This table holds electron affinity and band gap for 13 single layers. The calculations used LDA as implemented in SIESTA 5.4.2. The relaxed structures come from PBE.

| crystal | electron affinity (eV) | band gap (eV) |
|---|---|---|
| InS | 4.864 | 1.62 |
| Bi2Sb2Te5Se | 4.810 | 0.62 |
| GaInS2 | 4.636 | 1.80 |
| WMo2S6 | 4.505 | 1.60 |
| WMoS4 | 4.451 | 1.67 |
| Ga3TeSe2 | 4.163 | 1.51 |
| Ga3TeS2 | 4.096 | 1.64 |
| WSeS | 4.083 | 1.63 |
| GaS | 4.081 | 2.27 |
| Al2SeS | 4.037 | 1.92 |
| ZnSn2O3 | 2.842 | 2.02 |
| ZnGe2O3 | 2.800 | 2.05 |
| ZnPb2O3 | 2.160 | 2.09 |

A larger electron affinity tends to go with a smaller band gap. The trend fails for GaInS2 and Ga3TeSe2. GaInS2 has the larger electron affinity of the two, 4.636 eV against 4.163 eV. Still, its band gap is larger, at 1.80 eV against 1.51 eV. The 3 crystals that contain tellurium have a mean band gap of 1.26 eV. For the others, the mean is 1.87 eV. Compare InS and Bi2Sb2Te5Se. Their electron affinity is almost the same, 4.864 eV and 4.810 eV, but the band gap differs: 1.62 eV against 0.62 eV. GaS has the largest band gap, at 2.27 eV. Bi2Sb2Te5Se has the smallest band gap, at 0.62 eV.